## Crystals of space group Cm that contain nitrogen: band gap and lattice parameter c

Using optB88-vdW in SIESTA 5.4.2, we obtained the band gap and lattice parameter c of 15 crystals of space group Cm that contain nitrogen. The table shows them.

| crystal | band gap (eV) | c (Å) |
|---|---|---|
| NaLiSi4N6 | 4.6 | 4.8819 |
| Ga3AlN4 | 2.2 | 5.5456 |
| Y3AlN4 | 1.8 | 6.7134 |
| ZrGePb2N4 | 1.7 | 5.5229 |
| YScIn2N4 | 0.9 | 5.7558 |
| Al4PN3 | 0.4 | 5.7685 |
| AlIn3N4 | 0.3 | 6.0333 |
| Mg2ZrGeN4 | 0.2 | 5.5448 |
| Al4SbN3 | 0.0 | 6.4984 |
| Zr2HfMoN4 | 0.0 | 5.3331 |
| Al4AsN3 | 0.0 | 5.8404 |
| ZrNi2GeN4 | 0.0 | 5.6438 |
| ZrPt2GeN4 | 0.0 | 5.3720 |
| Hf3Nb3C2N4 | 0.0 | 5.5478 |
| Zr2HfMoC2N2 | 0.0 | 5.5510 |

Here, knowing the band gap says little about the lattice parameter c.